### Point defects in crystals that contain scandium: substitution energy and distance to the site's neighbours

We calculated the substitution energy and distance to the site's neighbours of 12 point defects in crystals that contain scandium with PET-OMat-S+D3(BJ), using UPET. The table shows the results.

```
crystal    crystal structure                      defect  substitution energy (eV)  mean distance to neighbours (Å)
SrSc2O4                 Cmcm  Bi-doped, cell of 42 atoms                     6.410                             2.34
ScInSi2O7                 C2  Pb-doped, cell of 44 atoms                     1.987                             2.43
ScAlIn2N4              P-42m  Hg-doped, cell of 32 atoms                     5.498                             2.34
Y2Sc3GaN6               P3m1  Ba-doped, cell of 48 atoms                     6.258                             2.55
ScAlSe3                 P3m1  Cd-doped, cell of 35 atoms                     0.926                             2.63
ScN              zinc blende  Pb-doped, cell of 32 atoms                     4.894                             2.22
Sc2AlGaO6                 R3  Pb-doped, cell of 40 atoms                     6.950                             2.24
YSc2InN4                Pmmm  Ge-doped, cell of 32 atoms                     0.566                             2.16
ScZnAlO4                 R3m  Ag-doped, cell of 28 atoms                     3.988                             2.20
LaY2Sc3O9                 Cm  Ca-doped, cell of 30 atoms                     3.046                             2.43
Sc3AlN4                 R-3m  Ge-doped, cell of 32 atoms                     3.089                             2.11
Sc2InN3                 Immm  Al-doped, cell of 30 atoms                     2.212                             2.15
```

The highest substitution energy belongs to Pb-doped Sc2AlGaO6, at 6.950 eV, while Ge-doped YSc2InN4 has the lowest, at 0.566 eV. The distance to the site's neighbours does not follow the substitution energy in any clear way for these crystals. Each defect is neutral, and its energy is calculated for atoms exchanged with the pure elements.